The following 13 crystals that contain niobium are shown with bulk modulus and mean nearest-neighbour distance. The calculations used PET-OMAD-S and were run in UPET 0.3.1.

| crystal | structure | bulk modulus (GPa) | mean nearest-neighbour distance (Å) |
|---|---|---|---|
| NbAl12 | Im-3 | 91.5 | 2.747 |
| Hf5Ti5Nb2 | Pc | 98.1 | 2.754 |
| TaNbBi2 | Cm | 117.4 | 2.843 |
| TiNbMo2Si8 | Pm | 161.6 | 2.535 |
| Ti2Nb2PdSi3 | Pmmm | 163.8 | 2.629 |
| TiNbC | R3m | 165.1 | 2.119 |
| Nb2WMoAs4 | Pmm2 | 173.9 | 2.567 |
| NbP | rock salt | 179.0 | 2.516 |
| Nb2BAs | P6_3/mmc | 180.9 | 2.369 |
| NbIn3N4 | Pm-3m | 192.2 | 2.302 |
| Ti3NbN4 | Cmmm | 266.6 | 2.106 |
| Ta2NbV2C5 | Imm2 | 291.5 | 2.121 |
| Nb6CN5 | C2/m | 292.2 | 2.144 |

A larger mean nearest-neighbour distance goes with a lower bulk modulus in most cases here. Nb2BAs and TiNbC go against this. The mean nearest-neighbour distance of Nb2BAs is larger, 2.369 Å against 2.119 Å. Yet its bulk modulus is higher, 180.9 GPa against 165.1 GPa. TiNbC and Ta2NbV2C5 have nearly the same mean nearest-neighbour distance, 2.119 Å and 2.121 Å. Their bulk modulus differs clearly, 165.1 GPa against 291.5 GPa.